This table gives calculated values of the mean nearest-neighbour distance and surface energy for 17 films with (001) faces that contain oxygen. All calculations were carried out with SevenNet-0 in SevenNet.

<table>
<tr><th>crystal</th><th>crystal structure</th><th>film</th><th>mean nearest-neighbour distance (Å)</th><th>surface energy (J/m²)</th></tr>
<tr><td>YCrO4(001)</td><td>I4_1/a</td><td>5.6 Å</td><td>1.82</td><td>0.506</td></tr>
<tr><td>MgSiO3(001)</td><td>C2/c</td><td>5.0 Å</td><td>1.71</td><td>1.043</td></tr>
<tr><td>ZnSb2O6(001)</td><td>P4_2/mnm</td><td>18.7 Å</td><td>1.99</td><td>1.728</td></tr>
<tr><td>TiGe2O6(001)</td><td>C2</td><td>17.6 Å</td><td>1.76</td><td>0.415</td></tr>
<tr><td>ScAlO3(001)</td><td>C2/m</td><td>19.2 Å</td><td>1.93</td><td>0.887</td></tr>
<tr><td>ZnSnO3(001)</td><td>C2/m</td><td>6.0 Å</td><td>1.96</td><td>0.583</td></tr>
<tr><td>TiO2(001)</td><td>C2/m</td><td>12.5 Å</td><td>1.87</td><td>0.360</td></tr>
<tr><td>GeO2(001)</td><td>Pbcn</td><td>7.2 Å</td><td>1.80</td><td>1.082</td></tr>
<tr><td>Mg2ZnO3(001)</td><td>Immm</td><td>18.1 Å</td><td>2.09</td><td>1.969</td></tr>
<tr><td>HfO2(001)</td><td>rutile</td><td>14.6 Å</td><td>2.03</td><td>1.804</td></tr>
<tr><td>Al4SiO8(001)</td><td>C2/m</td><td>7.4 Å</td><td>1.79</td><td>1.420</td></tr>
<tr><td>SnO2(001)</td><td>Pa-3</td><td>10.2 Å</td><td>2.06</td><td>1.300</td></tr>
<tr><td>BiPO4(001)</td><td>Cmcm</td><td>10.8 Å</td><td>1.68</td><td>0.303</td></tr>
<tr><td>RbBiO2(001)</td><td>C2/c</td><td>10.1 Å</td><td>2.28</td><td>0.272</td></tr>
<tr><td>LaNbO4(001)</td><td>I4_1/a</td><td>11.5 Å</td><td>1.98</td><td>0.625</td></tr>
<tr><td>HfGeO4(001)</td><td>I4_1/a</td><td>5.2 Å</td><td>1.85</td><td>0.866</td></tr>
<tr><td>SnSiO4(001)</td><td>P-42_1m</td><td>11.9 Å</td><td>1.85</td><td>2.042</td></tr>
</table>

In this table there is no clear relation between the mean nearest-neighbour distance and the surface energy. Although the mean nearest-neighbour distance of ZnSb2O6(001) (1.99 Å) is almost equal to that of LaNbO4(001) (1.98 Å), their surface energies differ clearly, at 1.728 J/m² and 0.625 J/m².